## Calculated band gaps of crystals that contain oxygen

For 9 crystals that contain oxygen, the band gaps were calculated with AM05, using SIESTA 5.4.2, and are collected in the following table. All structures used here had first been relaxed with r2SCAN. The mean atomic mass in the table was not calculated but follows from the formula of each crystal.

```
crystal             band gap (eV)  mean atomic mass (u)
CaTiO3 (I4/mcm)               2.3                  27.2
VO2 (rutile)                  0.0                  27.6
HfSi2O6 (C222)                5.2                  36.7
Zr2NbVO8 (I-4)                0.0                  37.9
VSnO4 (P-42_1m)               0.0                  38.9
ZnCuO2 (I-42d)                0.0                  40.2
SrCu2O2 (I4_1/amd)            1.8                  49.3
SnO2 (rutile)                 0.8                  50.2
CdPt3O6 (Cmmm)                0.2                  79.4
```

The 3 crystals that contain vanadium have a mean band gap of 0.0 eV, and the others one of 1.7 eV. In this table, the mean atomic mass does not follow the band gap in any clear way.